Values for formation energy and effective electron mass of 7 crystals that contain antimony come from r2SCAN+rVV10 calculations run in the unnamed plane-wave code.

| crystal | structure | formation energy (eV/atom) | electron mass (mₑ) |
|---|---|---|---|
| In6SbAs2P3 | P31m | -0.2998 | 0.04 |
| SiSbTe3 | R-3 | -0.1360 | 0.14 |
| SnBiSbTe4 | R3m | -0.2240 | 0.17 |
| GeBi3SbSe7 | P3m1 | -0.3523 | 0.17 |
| GeBiSb3S7 | P3m1 | -0.3334 | 0.24 |
| GeBi3SbS7 | P3m1 | -0.4011 | 0.25 |
| SrBiSbO6 | P312 | -1.8380 | 0.46 |

SiSbTe3 tops the table in formation energy with -0.1360 eV/atom, while SrBiSbO6 sits at the bottom with -1.8380 eV/atom. Where the formation energy is higher, the effective electron mass is mostly smaller. SiSbTe3 and In6SbAs2P3 go against this: SiSbTe3 has the higher formation energy (-0.1360 eV/atom vs -0.2998 eV/atom), yet its effective electron mass is larger (0.14 mₑ vs 0.04 mₑ).